Calculations with PBE+D3 in GPAW gave the minimum direct gap and electron affinity listed here for 8 films that contain gallium. Structures used here come from an earlier relaxation with PBE.

```
crystal            crystal structure    film  minimum direct gap (eV)  electron affinity (eV)
GaSb(110)                zinc blende  17.6 Å                      0.4                   4.082
GaInAsP(11-20)                   R3m   8.3 Å                      1.2                   3.927
Ga3As2P(100)                    Imm2   8.0 Å                      1.3                   3.949
AlGaSbP(11-20)                   R3m   8.3 Å                      1.2                   4.058
Ga2InSbAs2(11-20)               P3m1   6.4 Å                      0.7                   4.478
AlGaO3(0001)                     R-3   4.5 Å                      2.7                   3.242
GaInAs2(11-20)                  P3m1   8.4 Å                      1.1                   3.994
Ga2Te3(010)                       Cc   6.4 Å                      0.8                   4.145
```

The electron affinity is largest for Ga2InSbAs2(11-20) (4.478 eV) and smallest for AlGaO3(0001) (3.242 eV). The minimum direct gap and the electron affinity tend to move in opposite directions: a larger minimum direct gap usually goes with a smaller electron affinity. Ga3As2P(100) departs from this pattern relative to GaInAsP(11-20). Its minimum direct gap is larger, 1.3 eV against 1.2 eV, while its electron affinity is larger, 3.949 eV against 3.927 eV. Averaged over the 3 crystals that contain antimony, the electron affinity is 4.206 eV. For the rest it is 3.851 eV.